### Calculated values: formation energy and band gap of crystals that contain oxygen

We calculated the formation energy and band gap of 18 crystals that contain oxygen with LDA in SIESTA. The table collects the results.

| crystal | structure | formation energy (eV/atom) | band gap (eV) |
|---|---|---|---|
| HfTa2O6 | I4/mmm | -3.2345 | 0.000 |
| HfNbO4 | I4_1/amd | -3.4140 | 0.000 |
| SrGe2PbO6 | Fm-3m | -2.2596 | 0.000 |
| VAu4O4 | I-42m | -0.8748 | 0.000 |
| Hf3WO8 | P2/m | -3.4528 | 0.000 |
| V2O5 | I4/mmm | -2.4490 | 0.000 |
| Hf2NbVO8 | Cmm2 | -3.4152 | 0.000 |
| AgAuO2 | R-3m | -0.0772 | 0.000 |
| NbIr2RuO8 | Imm2 | -1.7689 | 0.000 |
| CuSnO2 | P4/nmm | -1.0664 | 0.000 |
| MgZn2Cd3O6 | P31m | -1.6672 | 0.306 |
| TaVMo2O11 | R3m | -2.4992 | 1.311 |
| MgZnGe4O10 | Amm2 | -2.0946 | 1.787 |
| Nb2O5 | Pmmn | -3.0348 | 1.802 |
| Ga2PbO4 | Ama2 | -1.8994 | 3.260 |
| ZrO2 | fluorite | -4.0069 | 3.261 |
| Sc2Ge2O7 | C2/m | -2.8407 | 4.207 |
| SiO2 | C222_1 | -2.9884 | 5.711 |

The data show no clear connection between the formation energy and the band gap. The 4 crystals that contain hafnium have a mean formation energy of -3.3791 eV/atom, the others one of -2.1091 eV/atom.

Band gaps from LDA typically fall below measured values. Calculations of this kind do not establish that each of these crystals can be prepared, and some are purely hypothetical.